**Summary of maximum atomic spin moment and gap between filled and empty levels for gallium vacancies in crystals that contain nitrogen**

Below are the maximum atomic spin moment and gap between filled and empty levels of 6 gallium vacancies in crystals that contain nitrogen. All values were calculated with PBEsol in GPAW. Before these calculations, the crystal structures were relaxed with PBE.

```
crystal	crystal structure	defect	max. spin moment of an atom (μB)	gap between filled and empty levels (eV)
GaN	wurtzite	Ga vacancy, cell of 35 atoms	0.241	0.131
Al2GaN3	Cm	Ga vacancy (site 2 of 2), cell of 35 atoms	0.226	0.222
AlGa6InN8	P-42m	Ga vacancy (site 1 of 3), cell of 31 atoms	0.243	0.000
GaAlN2	P-4m2	Ga vacancy, cell of 31 atoms	0.225	0.415
Al2Ga3InN6	P3m1	Ga vacancy (site 2 of 3), cell of 35 atoms	0.268	0.000
Ga5InN6	P3m1	Ga vacancy (site 5 of 5), cell of 35 atoms	0.256	0.000
```

Crystals with a larger maximum atomic spin moment mostly had a smaller gap between filled and empty levels. The Ga vacancy in Al2GaN3 and the Ga vacancy in GaAlN2 had nearly the same maximum atomic spin moment, 0.226 μB and 0.225 μB, but clearly different gap between filled and empty levels: 0.222 eV against 0.415 eV.